The values in this table are density and volume per atom for 13 crystals of four elements, calculated in VASP at the PBEsol level. The average atomic mass is just a consequence of the composition, so it is not an output of the calculations.

\begin{tabular}{lrrr}
\hline
crystal & mean atomic mass (u) & density (g/cm³) & volume per atom (Å³) \\
\hline
Ga4Bi2SbP (I-42m) & 106 & 6.4 & 27.567 \\
LaZn2InAs (P4/nmm) & 92 & 7.2 & 21.228 \\
SrGa2CdPd (P4/nmm) & 89 & 7.0 & 21.160 \\
MnGa3Co3Pb (R3) & 81 & 9.7 & 13.802 \\
Ta2Nb4AsP5 (Imm2) & 80 & 8.4 & 15.778 \\
AlGa2In2As5 (Cm) & 77 & 5.2 & 24.803 \\
Zr2PdWSi4 (Pm) & 73 & 7.7 & 15.680 \\
KHf2BiO6 (P4/mmm) & 70 & 8.6 & 13.574 \\
Zn3CdSeS3 (P3m1) & 60 & 4.7 & 21.336 \\
Zr2TiNbSi4 (Pmm2) & 54 & 5.5 & 16.459 \\
KNiS6I (P312) & 46 & 3.0 & 25.652 \\
ScCuSn2O6 (Amm2) & 44 & 5.6 & 13.106 \\
KNaNb2S6 (Pmm2) & 44 & 3.2 & 22.571 \\
\hline
\end{tabular}

Looking at the density, the range runs from 3.0 g/cm³ for KNiS6I up to 9.7 g/cm³ for MnGa3Co3Pb. Crystals with a larger volume per atom tend to have a lower density, though this is a tendency rather than a strict rule. The trend does not hold everywhere. Ga4Bi2SbP has a larger volume per atom than Zn3CdSeS3 (27.567 Å³ vs. 21.336 Å³), and still its density (6.4 g/cm³) is higher than that of Zn3CdSeS3 (4.7 g/cm³). Ga4Bi2SbP has the larger volume per atom, yet it is the denser of the two. The reason is that its atoms are heavier on average: 106 u against 60 u for Zn3CdSeS3. Density is mean atomic mass over volume per atom, so the heavier atoms more than make up for the extra room. Among the crystals, 3 contain sulfur. Their average density is 3.6 g/cm³, against 7.1 g/cm³ for the rest of the table.